Calculated values of minimum direct gap and effective electron mass across crystals that contain oxygen

The data set covers 20 crystals that contain oxygen. For each of them the minimum direct gap and effective electron mass were calculated in VASP with rSCAN, and the results are listed in the table. The crystal structures used here had already been relaxed with r2SCAN before these calculations were run.

```
crystal             minimum direct gap (eV)  electron mass (mₑ)
TlCu7O4 (C2/m)                         0.82                0.23
ZnGeO2 (Cmmm)                          1.05                0.33
Mg5Zn2O7 (Immm)                        3.55                0.35
GaPO4 (Pnma)                           4.67                0.43
BaCaHf2O6 (Fm-3m)                      4.20                0.51
SrCaZr2O6 (P4/mmm)                     4.19                0.52
SrCaZr2O6 (Fm-3m)                      3.86                0.52
BaCaZr2O6 (Fm-3m)                      3.78                0.52
Y2MgO4 (I4/mmm)                        3.64                0.52
Na2SO4 (Fddd)                          6.00                0.53
LaZrNO2 (Pmma)                         1.74                0.56
SrCaTi2O6 (P4/mmm)                     2.55                0.60
SrZrAl2O6 (P4/mmm)                     2.72                0.65
MgSc2O4 (I4/mmm)                       3.48                0.83
LaScO3 (C2/m)                          3.56                1.05
La2ZnNiO6 (R-3)                        1.41                1.31
NaCu7O4 (C2/m)                         1.06                1.32
BaSrZrTiO6 (Pmm2)                      3.19                2.21
La2CdNiO6 (R-3)                        1.62                2.25
Sc4HfSi2GeO14 (Cm)                     4.99                2.36
```

No clear trend connects the effective electron mass with the minimum direct gap here. A close match in effective electron mass does not imply a close match in minimum direct gap, as the comparison of BaCaZr2O6 and Na2SO4 shows: their effective electron masses are 0.52 mₑ and 0.53 mₑ, their minimum direct gaps 3.78 eV and 6.00 eV. Averaged over the 3 crystals that contain scandium, the effective electron mass is 1.41 mₑ. For the remaining crystals the mean is 0.79 mₑ.